Ionisation energy and band gap of films with (001) faces

This entry collects ionisation energy and band gap of 10 films with (001) faces. We calculated everything with PBE+D3(BJ), using GPAW. The structures used here were relaxed with PBEsol first.

```
crystal,crystal structure,film,ionisation energy (eV),band gap (eV)
GeO2(001),rutile,11.6 Å,6.687,0.53
CaBr2(001),Pnnm,4.3 Å,7.254,4.93
GeSnO4(001),P2_1/c,9.8 Å,7.508,0.89
NaPF6(001),Fm-3m,3.9 Å,9.100,7.08
GaInO3(001),C2/m,11.8 Å,6.528,0.57
LiF(001),rock salt,4.0 Å,7.645,6.77
SiGeO4(001),P2_1/c,9.4 Å,6.947,2.49
LiSbS2(001),C2/c,5.5 Å,4.633,0.71
SiO2(001),P4_12_12,10.6 Å,8.060,3.77
Na2CdSnS4(001),I-42m,16.4 Å,6.200,0.64
```

There is a general tendency for a higher ionisation energy to come with a larger band gap. GeO2(001) and LiSbS2(001) don't fit this. The ionisation energy of GeO2(001) is higher (6.687 eV vs. 4.633 eV), but its band gap of 0.53 eV is smaller than the 0.71 eV of LiSbS2(001). GeSnO4(001) and LiF(001) sit side by side in ionisation energy, at 7.508 eV and 7.645 eV, but come apart in band gap, at 0.89 eV and 6.77 eV.